For 13 crystals that contain gallium, the maximum zone-centre phonon frequency without LO shift and volume per atom were calculated with MACE-MPA-0, using MACE. The table collects the results. The column of mean atomic masses is derived from the formulas rather than computed.

```
crystal     structure  max. phonon at Γ, no LO shift (cm⁻¹)  mean atomic mass (u)  volume per atom (Å³)
ScAl3Ga2N6         Cm                                   716                    29                  11.5
GaInCdS4         P222                                   308                    61                  25.3
GaIn6Sb7           R3                                   193                   115                  35.1
GaIn2Cu3O6      P-3m1                                   649                    49                  13.4
GaIn3Pt2        P-4m2                                   165                   134                  21.7
La2GaCu        P4/mmm                                   119                   103                  25.5
AlGa5Sb3N3         Pm                                   658                    65                  22.7
La2YGaO6          R-3                                   623                    53                  13.9
NbGaO4         Pmc2_1                                   741                    38                  12.8
YScGaN3          Imm2                                   546                    41                  12.1
LuGaPb           Imma                                   202                   151                  25.3
Ga2InAs2P       I-4m2                                   319                    73                  24.6
AlGa3Au4O8      P-3m1                                   615                    72                  12.3
```

The highest maximum zone-centre phonon frequency without LO shift belongs to NbGaO4 (741 cm⁻¹), the lowest maximum zone-centre phonon frequency without LO shift to La2GaCu (119 cm⁻¹). The maximum zone-centre phonon frequency without LO shift and the mean atomic mass tend to move in opposite directions: a higher maximum zone-centre phonon frequency without LO shift usually comes with a lower mean atomic mass.

Compare AlGa5Sb3N3 with YScGaN3: a higher maximum zone-centre phonon frequency without LO shift for AlGa5Sb3N3 (658 cm⁻¹ against 546 cm⁻¹) comes with a higher mean atomic mass (65 u against 41 u). Another exception: LuGaPb has a higher maximum zone-centre phonon frequency without LO shift than La2GaCu (202 cm⁻¹ against 119 cm⁻¹), yet its mean atomic mass is higher, 151 u compared with 103 u. A mean maximum zone-centre phonon frequency without LO shift of 657 cm⁻¹ holds for the 4 crystals that contain oxygen, against 358 cm⁻¹ for the rest.